## Values of maximum atomic spin moment, density of states near the Fermi level and Fermi velocity for crystals of two elements

Listed are 7 crystals of two elements with their maximum atomic spin moment, density of states near the Fermi level and Fermi velocity, each calculated with LDA+SOC in Elk. Before these calculations, the structures were relaxed with PBEsol.

| crystal | structure | max. spin moment of an atom (μB) | DOS within 0.2 eV of the Fermi level (states/eV per atom) | mean Fermi velocity (×10⁵ m/s) |
|---|---|---|---|---|
| MnZn3 | Cu3Au type | 2.30 | 0.541 | 4.07 |
| MnBi | NiAs type | 3.31 | 0.611 | 3.84 |
| FeB2 | P6/mmm | 0.53 | 0.685 | 3.21 |
| MnNi | CsCl type | 3.31 | 0.864 | 2.76 |
| MnSb | NiAs type | 2.65 | 1.010 | 2.09 |
| ThGd | CsCl type | 6.85 | 2.266 | 2.47 |
| ThDy | CsCl type | 4.53 | 5.587 | 0.98 |

Of the crystals listed, MnZn3 has the highest Fermi velocity, at 4.07 ×10⁵ m/s, and ThDy the lowest Fermi velocity, at 0.98 ×10⁵ m/s. A higher density of states near the Fermi level mostly goes with a lower Fermi velocity. An exception is ThGd: its density of states near the Fermi level is higher than that of MnSb (2.266 states/eV per atom against 1.010 states/eV per atom), yet its Fermi velocity is higher (2.47 ×10⁵ m/s against 2.09 ×10⁵ m/s). The mean Fermi velocity is 3.19 ×10⁵ m/s for the 4 crystals that contain manganese and 2.22 ×10⁵ m/s for all others.